Minimum direct gaps of crystals of two elements

For 20 crystals of two elements, the minimum direct gaps below were calculated with LDA (VWN) in FLEUR MaX-R8.1. Geometries were relaxed with HSE06 in a preceding step. The column for mean atomic mass is derived from the formula alone.

| crystal | structure | minimum direct gap (eV) | mean atomic mass (u) |
|---|---|---|---|
| MgO | rock salt | 4.7 | 20.15 |
| SnO2 | Fd-3m | 1.9 | 50.24 |
| SiSn | P6_3mc | 0.3 | 73.40 |
| Mg2C | antifluorite | 1.6 | 20.21 |
| BeO | P4_2/mnm | 7.2 | 12.51 |
| MgF2 | rutile | 6.7 | 20.77 |
| ZnTe | wurtzite | 1.0 | 96.49 |
| MgSe | wurtzite | 2.4 | 51.64 |
| InI | Cmcm | 1.3 | 120.86 |
| SnO2 | rutile | 1.0 | 50.24 |
| Ga2Te5 | I4/m | 1.0 | 111.06 |
| SiGe | P-6m2 | 0.5 | 50.36 |
| CdTe | zinc blende | 0.4 | 120.00 |
| ZnO | wurtzite | 0.7 | 40.69 |
| InBr | Cmcm | 1.4 | 97.36 |
| MgO2 | Pa-3 | 4.2 | 18.77 |
| InCl | Cmcm | 1.5 | 75.13 |
| ZnO2 | Pa-3 | 2.4 | 32.46 |
| CdSe | wurtzite | 0.3 | 95.69 |
| Al4C3 | R-3m | 2.0 | 20.57 |

In the series InCl 1.5 eV, InBr 1.4 eV, InI 1.3 eV, one element moves down its group, and the minimum direct gap falls at each step. Crystals with a higher mean atomic mass mostly have a smaller minimum direct gap. One exception: InI has a higher mean atomic mass than SiSn (120.86 u against 73.40 u), while its minimum direct gap is larger (1.3 eV against 0.3 eV). Likewise, InBr has a higher mean atomic mass than SiGe (97.36 u against 50.36 u), while its minimum direct gap is larger: 1.4 eV against 0.5 eV. Averaged over the 5 crystals that contain magnesium, the minimum direct gap is 3.9 eV. The remaining crystals average 1.5 eV. MgF2 (20.77 u) and Al4C3 (20.57 u) nearly match in mean atomic mass. In minimum direct gap they differ clearly, 6.7 eV against 2.0 eV.